# Table of density of states near the Fermi level, distance to the site's neighbours, substitution energy and change in volume per atom for molybdenum-doped crystals

Each of the 16 molybdenum-doped crystals in this table has its density of states near the Fermi level, distance to the site's neighbours, substitution energy and change in volume per atom given, calculated with PBEsol in the unnamed plane-wave code.

| crystal | crystal structure | defect | DOS within 0.4 eV of the Fermi level (states/eV per atom) | mean distance to neighbours (Å) | substitution energy (eV) | change in volume (%) |
|---|---|---|---|---|---|---|
| VO2 | P4_2/mnm | Mo-doped, cell of 24 atoms | 0.55 | 1.9473 | 1.5 | 2.045 |
| TaNb4N5 | P-6m2 | Mo-doped, cell of 40 atoms | 0.10 | 2.1964 | 1.2 | -0.374 |
| Ta2Si | I4/mcm | Mo-doped, cell of 24 atoms | 0.62 | 2.9907 | 0.4 | -0.592 |
| Ti6Ni16Ge7 | Fm-3m | Mo-doped, cell of 29 atoms | 0.74 | 2.9006 | 1.6 | -0.348 |
| Rh3W | P6_3/mmc | Mo-doped, cell of 24 atoms | 0.72 | 2.6957 | 0.1 | -0.080 |
| TiWSiGe | Pmm2 | Mo-doped, cell of 32 atoms | 0.47 | 2.7746 | -0.4 | -0.008 |
| Ti4NbRu5 | P4/m | Mo-doped, cell of 30 atoms | 0.57 | 2.6827 | 2.3 | 0.140 |
| NbNi3 | Pmmn | Mo-doped, cell of 32 atoms | 0.69 | 2.5454 | 0.8 | -0.500 |
| RuO2 | P4_2/mnm | Mo-doped, cell of 24 atoms | 0.66 | 1.9474 | -2.5 | 1.282 |
| HfTi2CN2 | Imm2 | Mo-doped, cell of 30 atoms | 0.33 | 2.2060 | 2.5 | 0.203 |
| TiReSi | P-62m | Mo-doped, cell of 27 atoms | 0.35 | 2.4747 | 0.4 | 0.462 |
| ZrHfTi2N4 | Pmmm | Mo-doped, cell of 32 atoms | 0.39 | 2.1871 | 2.8 | -1.323 |
| WB4 | Immm | Mo-doped, +1.5% biaxial strain in the (001) plane, cell of 30 atoms | 0.11 | 2.2900 | -0.3 | -0.048 |
| Re | hcp | Mo-doped, cell of 36 atoms | 0.85 | 2.7583 | 0.5 | 0.188 |
| V2N3 | P-3m1 | Mo-doped, cell of 35 atoms | 0.45 | 2.0580 | 1.2 | 1.008 |
| Zr3HfC4 | Cmmm | Mo-doped, −2.4% biaxial strain in the (110) plane, cell of 32 atoms | 0.22 | 2.2400 | 1.8 | -0.778 |

The substitution energy ranges from -2.5 eV for Mo-doped RuO2 up to 2.8 eV for Mo-doped ZrHfTi2N4. Sorting by substitution energy does not bring the change in volume per atom into any clear order. Averaged over the 3 crystals that contain hafnium, the substitution energy is 2.4 eV. Over the remaining ones it is 0.5 eV.